## Computed band gaps for a set of crystals of three elements

This section reports the band gaps of 8 crystals of three elements. The values were calculated with GPAW, using PBEsol+D3(BJ). The crystal structures used here had previously been relaxed with r2SCAN. No calculation is involved in the mean atomic mass, which is determined by the formula.

| crystal | band gap (eV) | mean atomic mass (u) |
|---|---|---|
| LaLuO3 (P3m1) | 4.01 | 72.4 |
| LiHS (Ama2) | 3.32 | 13.3 |
| MgCd2Te3 (Imm2) | 1.10 | 105.3 |
| GaSb3N4 (P3m1) | 0.48 | 61.4 |
| GaInSe3 (P6_3/mmc) | 0.00 | 84.3 |
| In2SbAs (P4mm) | 0.00 | 106.6 |
| In6BSb7 (R3) | 0.00 | 110.9 |
| GaIn4Sb5 (Imm2) | 0.00 | 113.8 |

An inverse relation between mean atomic mass and band gap is observed: a higher mean atomic mass mostly goes with a smaller band gap. A counterexample is LaLuO3, whose mean atomic mass (72.4 u) is higher than that of LiHS (13.3 u) but whose band gap (4.01 eV) is larger than the value for LiHS (3.32 eV). Averaged over the 4 crystals that contain indium, the band gap is 0.00 eV. For the remaining crystals the mean is 2.23 eV.